This table lists the volume per atom, band gap and effective electron mass of 8 crystals of four elements, calculated with LDA in the unnamed plane-wave code.

| crystal | structure | volume per atom (Å³) | band gap (eV) | electron mass (mₑ) |
|---|---|---|---|---|
| LuTa2InO8 | P2 | 11.87 | 3.65 | 2.02 |
| BaSrZr2O6 | R3m | 14.04 | 3.33 | 0.57 |
| Ti2AlPt2P | R3m | 16.53 | 0.60 | 0.51 |
| Mg8Te2Se3S3 | P3m1 | 25.50 | 1.31 | 0.21 |
| Rb2TeBrCl5 | I4mm | 27.68 | 2.00 | 0.42 |
| Cs2RbTaSe8 | I-42m | 30.21 | 0.50 | 0.62 |
| Y4Te4SeS | Imm2 | 32.78 | 0.46 | 0.90 |
| MgCdHgTe3 | Imm2 | 32.82 | 0.58 | 0.06 |

- The band gap ranges from 0.46 eV for Y4Te4SeS to 3.65 eV for LuTa2InO8.
- The band gap and the volume per atom broadly move in opposite directions: where the band gap is larger, the volume per atom is usually smaller.
- One case that departs from this is Rb2TeBrCl5, whose band gap of 2.00 eV exceeds the 0.60 eV of Ti2AlPt2P, while its volume per atom of 27.68 Å³ is larger than the 16.53 Å³ of Ti2AlPt2P.
- Of the crystals listed, 3 contain selenium. Their mean band gap is 0.76 eV, against 2.03 eV for the remainder.